**Calculated lattice parameter a, minimum optical phonon frequency, maximum zone-centre phonon frequency without LO shift and Young's modulus for crystals of space group Pmm2 that contain carbon**

The table below lists the calculated lattice parameter a, minimum optical phonon frequency, maximum zone-centre phonon frequency without LO shift and Young's modulus of 16 crystals of space group Pmm2 that contain carbon. All values were obtained with MACE-MPA-0 in MACE 0.3.16.

<table>
<tr><th>crystal</th><th>a (Å)</th><th>min. optical phonon at Γ (cm⁻¹)</th><th>max. phonon at Γ, no LO shift (cm⁻¹)</th><th>Young's modulus (GPa)</th></tr>
<tr><td>VWC2</td><td>2.77</td><td>175.09</td><td>606.1</td><td>486.06</td></tr>
<tr><td>CrW2MoC4</td><td>2.85</td><td>137.49</td><td>637.6</td><td>479.29</td></tr>
<tr><td>NbW2MoC4</td><td>2.91</td><td>138.31</td><td>621.7</td><td>454.39</td></tr>
<tr><td>V2W2CN3</td><td>2.78</td><td>99.67</td><td>582.0</td><td>425.18</td></tr>
<tr><td>Ta2WMoC4</td><td>2.86</td><td>77.59</td><td>589.4</td><td>389.86</td></tr>
<tr><td>NbCrW2C4</td><td>2.89</td><td>133.42</td><td>615.8</td><td>388.74</td></tr>
<tr><td>TiNbW2C4</td><td>2.95</td><td>133.98</td><td>609.3</td><td>370.82</td></tr>
<tr><td>TiWC2</td><td>2.78</td><td>161.20</td><td>600.8</td><td>358.49</td></tr>
<tr><td>TaW3C2N2</td><td>2.89</td><td>92.21</td><td>487.5</td><td>351.41</td></tr>
<tr><td>Nb2VWC4</td><td>2.83</td><td>80.80</td><td>590.2</td><td>314.68</td></tr>
<tr><td>NbVCN</td><td>2.77</td><td>134.54</td><td>530.1</td><td>304.74</td></tr>
<tr><td>TiNbCN</td><td>2.79</td><td>129.95</td><td>531.1</td><td>236.97</td></tr>
<tr><td>NbCrSiC</td><td>2.65</td><td>120.36</td><td>358.7</td><td>174.06</td></tr>
<tr><td>Ta2SiC</td><td>2.85</td><td>74.51</td><td>385.7</td><td>142.48</td></tr>
<tr><td>TaNbSiC</td><td>2.86</td><td>70.35</td><td>324.1</td><td>129.62</td></tr>
<tr><td>Ge2SnPb3C2</td><td>3.93</td><td>33.71</td><td>401.2</td><td>50.21</td></tr>
</table>

The maximum zone-centre phonon frequency without LO shift ranges from 324.1 cm⁻¹ for TaNbSiC to 637.6 cm⁻¹ for CrW2MoC4. Crystals with a higher maximum zone-centre phonon frequency without LO shift tend, on the whole, to have a higher Young's modulus as well. The tendency does not hold everywhere. For TiNbW2C4, the maximum zone-centre phonon frequency without LO shift is 609.3 cm⁻¹, above the 582.0 cm⁻¹ of V2W2CN3, but the Young's modulus of TiNbW2C4, 370.82 GPa, is lower than that of V2W2CN3, 425.18 GPa. Averaged over the 3 crystals that contain silicon, the maximum zone-centre phonon frequency without LO shift is 356.2 cm⁻¹. For the remainder, the average is 569.4 cm⁻¹.